## Calculated minimum direct gaps of crystals that contain tungsten

Calculations with HSEsol in the unnamed plane-wave code give the minimum direct gaps of the 13 crystals that contain tungsten shown in the table. Structural relaxation preceded the calculations and was done with rVV10. The column for mean atomic mass reflects the formula alone, not the calculations.

```json
[
  {"crystal": "WMo3O12 (Pm)", "minimum direct gap (eV)": 3.6, "mean atomic mass (u)": 41.5},
  {"crystal": "Cr3WO12 (Pm)", "minimum direct gap (eV)": 2.5, "mean atomic mass (u)": 33.2},
  {"crystal": "WS2 (R3m)", "minimum direct gap (eV)": 2.2, "mean atomic mass (u)": 82.7},
  {"crystal": "WO2 (R3m)", "minimum direct gap (eV)": 2.2, "mean atomic mass (u)": 71.9},
  {"crystal": "WMo3S8 (P-6m2)", "minimum direct gap (eV)": 2.0, "mean atomic mass (u)": 60.7},
  {"crystal": "WSe2 (R3m)", "minimum direct gap (eV)": 1.9, "mean atomic mass (u)": 113.9},
  {"crystal": "W2TeSe3 (C2/m)", "minimum direct gap (eV)": 1.6, "mean atomic mass (u)": 122.0},
  {"crystal": "WTe2 (R3m)", "minimum direct gap (eV)": 1.5, "mean atomic mass (u)": 146.3},
  {"crystal": "W2TeSe3 (Imm2)", "minimum direct gap (eV)": 1.3, "mean atomic mass (u)": 122.0},
  {"crystal": "WMo3Te8 (P-6m2)", "minimum direct gap (eV)": 1.3, "mean atomic mass (u)": 124.4},
  {"crystal": "WMoTe4 (P-6m2)", "minimum direct gap (eV)": 1.2, "mean atomic mass (u)": 131.7},
  {"crystal": "WMo3Se6S2 (P3m1)", "minimum direct gap (eV)": 1.1, "mean atomic mass (u)": 84.1},
  {"crystal": "WMoTe3S (P3m1)", "minimum direct gap (eV)": 1.0, "mean atomic mass (u)": 115.8}
]
```

Of the crystals listed, WMo3O12 has the largest minimum direct gap (3.6 eV) and WMoTe3S the smallest minimum direct gap (1.0 eV). The mean atomic mass broadly runs against the minimum direct gap: crystals whose minimum direct gap is larger mostly have a lower mean atomic mass.

The tendency does not hold for WTe2 and WMoTe3S: the minimum direct gap of WTe2 is larger (1.5 eV against 1.0 eV), while its mean atomic mass is higher (146.3 u against 115.8 u). The minimum direct gap averages 2.8 eV among the 3 crystals that contain oxygen and 1.5 eV among the rest.